This table gives calculated values of the effective hole mass and density for 12 crystals that contain indium. All values come from PBEsol calculations run in VASP.

\begin{tabular}{lrrr}
\hline
crystal & structure & hole mass (mₑ) & density (g/cm³) \\
\hline
AlIn2N3 & Cmc2\_1 & 0.29 & 6.09 \\
Sc4In3N7 & Cm & 0.48 & 6.25 \\
TaInO4 & P-4m2 & 1.51 & 8.93 \\
Ga3In3SbP5 & P31m & 0.16 & 4.80 \\
Al4InSb2As3 & Cm & 0.17 & 4.35 \\
In4AsP3 & Cm & 0.09 & 4.99 \\
AlIn3B2Sb3P3 & P31m & 0.17 & 5.08 \\
Ga4In2As3P3 & Cm & 0.12 & 4.96 \\
Al2GaIn2As5 & Pm & 0.09 & 4.87 \\
Sc6AlIn3N10 & Pm & 0.57 & 5.72 \\
Ga4InBN6 & P3m1 & 0.57 & 6.08 \\
Sc3GaInN5 & R3m & 0.58 & 5.82 \\
\hline
\end{tabular}

Of all crystals in the table, TaInO4 has the highest density (8.93 g/cm³), and Al4InSb2As3 has the lowest density (4.35 g/cm³). The effective hole mass and the density tend to move together in this table, although not every pair of crystals follows the pattern.

Al4InSb2As3 and In4AsP3 go against this tendency. The effective hole mass is 0.17 mₑ for Al4InSb2As3 and 0.09 mₑ for In4AsP3, so it is larger for Al4InSb2As3, but the density of Al4InSb2As3 is lower: 4.35 g/cm³ compared with 4.99 g/cm³. On average, the density is 4.79 g/cm³ for the 4 crystals that contain arsenic. For the remaining crystals it is 6.10 g/cm³.

The calculations say nothing about whether each of these crystals can be made. Some of them have so far existed only on paper.